The table lists electron affinity, ionisation energy and minimum direct gap for 13 films with (001) faces, calculated with LAK in VASP 6.6.1. The geometries come from an earlier PBE relaxation.

```
crystal       crystal structure                    film  electron affinity (eV)  ionisation energy (eV)  minimum direct gap (eV)
SrO(001)              rock salt                  10.4 Å                    1.15                     3.8                     2.69
LuNbO4(001)                P2_1                  10.7 Å                    1.24                     4.1                     2.98
Y2Sc3N5(001)                  –  11 Å, Y at the surface                    1.89                     2.5                     0.62
LiAlO2(001)            P4_12_12                   7.9 Å                    2.35                     6.7                     4.31
TlCl(001)             rock salt                  16.3 Å                    2.77                     5.8                     3.06
Si(001)                 diamond        15.0 Å, H-capped                    3.62                     5.2                     1.59
Ge(001)                 diamond        17.3 Å, H-capped                    3.63                     4.7                     1.06
TiO2(001)                  C2/m                   6.3 Å                    4.21                     7.3                     3.34
CoSbS(001)                P2_13                  11.7 Å                    4.44                     4.9                     0.63
SiO2(001)              P4_12_12                   8.9 Å                    4.48                     8.5                     4.02
ZnWO4(001)                 P2/c                  10.0 Å                    4.50                     8.1                     3.87
GeO2(001)              P4_12_12                   9.1 Å                    5.90                     8.5                     2.60
SnO2(001)              I4_1/amd                  20.8 Å                    6.24                     6.7                     0.53
```

Where the ionisation energy is higher, the electron affinity is usually larger too. Compared with CoSbS(001), LiAlO2(001) has a higher ionisation energy (6.7 eV, 4.9 eV) and still a smaller electron affinity (2.35 eV, 4.44 eV). Crystals that contain oxygen (8 in all) average 6.7 eV in ionisation energy, against 4.6 eV for the remaining ones.